Each row is one of 8 crystals of four elements. The columns give the formation energy and mean nearest-neighbour distance. These were calculated in VASP with r2SCAN.

```
crystal           formation energy (eV/atom)  mean nearest-neighbour distance (Å)
Sc5ZrVTe2 (Amm2)                      −0.625                                2.862
GaIn5Sb3As3 (Cm)                      −0.294                                2.646
Cd4TeSeS2 (P3m1)                      −0.694                                2.610
Al2In3Sb2P3 (Cm)                      −0.356                                2.491
SiSnPbC (P3m1)                         0.549                                2.326
CoNiPt2Si2 (R3m)                      −0.142                                2.317
CsKPtC2 (P2/m)                        −0.202                                2.182
AlInCo4B4 (Cmmm)                      −0.129                                2.001
```

Crystals with a larger mean nearest-neighbour distance mostly have a lower formation energy. Compare SiSnPbC and CsKPtC2. SiSnPbC has a larger mean nearest-neighbour distance, 2.326 Å against 2.182 Å. Yet its formation energy is higher, 0.549 eV/atom against −0.202 eV/atom. The largest value of the mean nearest-neighbour distance is 2.862 Å, for Sc5ZrVTe2. The smallest is 2.001 Å, for AlInCo4B4. Compare SiSnPbC (mean nearest-neighbour distance 2.326 Å) with CoNiPt2Si2 (mean nearest-neighbour distance 2.317 Å). The mean nearest-neighbour distance is nearly the same. The formation energy is not: 0.549 eV/atom against −0.142 eV/atom.

Whether all of these crystals can be made is not settled by these calculations. Some are only on paper.